**Band gaps of crystals that contain oxygen**

We run PBE calculations in Quantum ESPRESSO on 15 crystals that contain oxygen and collect their band gaps in the table below. Before these calculations, we relax the crystal structures with a different method, PBEsol. We don't compute the mean atomic mass. It follows directly from the chemical formula.

\begin{tabular}{lrr}
\hline
crystal & band gap (eV) & mean atomic mass (u) \\
\hline
TiAlO3 (R3c) & 0.000 & 24.6 \\
GeO2 (P6\_222) & 3.290 & 34.9 \\
Sc2ZnSnO6 (P-6m2) & 0.466 & 37.0 \\
NiO (R-3m) & 0.856 & 37.3 \\
ZnFeO2 (C2/m) & 0.000 & 38.3 \\
Li2TaNbO6 (P4/m) & 2.120 & 38.4 \\
Mg2ZrHfO6 (I4/m) & 2.125 & 41.4 \\
La3Al2FeO9 (P4/mmm) & 0.000 & 44.7 \\
SrCaSn2O6 (I-42m) & 2.105 & 46.1 \\
WMoO6 (P2\_1) & 1.302 & 47.0 \\
TiWO4 (P-4m2) & 0.000 & 49.3 \\
Sr3HfTiO7 (I4mm) & 1.921 & 50.1 \\
BaCa3O (Pm-3m) & 0.000 & 54.7 \\
LaYO3 (P2\_1/m) & 4.049 & 55.2 \\
ZrNbPb2O6 (P4/m) & 0.000 & 69.5 \\
\hline
\end{tabular}

The mean atomic mass doesn't separate BaCa3O from LaYO3 (54.7 u against 55.2 u), but the band gap does: 0.000 eV against 4.049 eV. Knowing the mean atomic mass of a crystal here tells us little about its band gap.

With PBE, we usually get band gaps smaller than the measured values.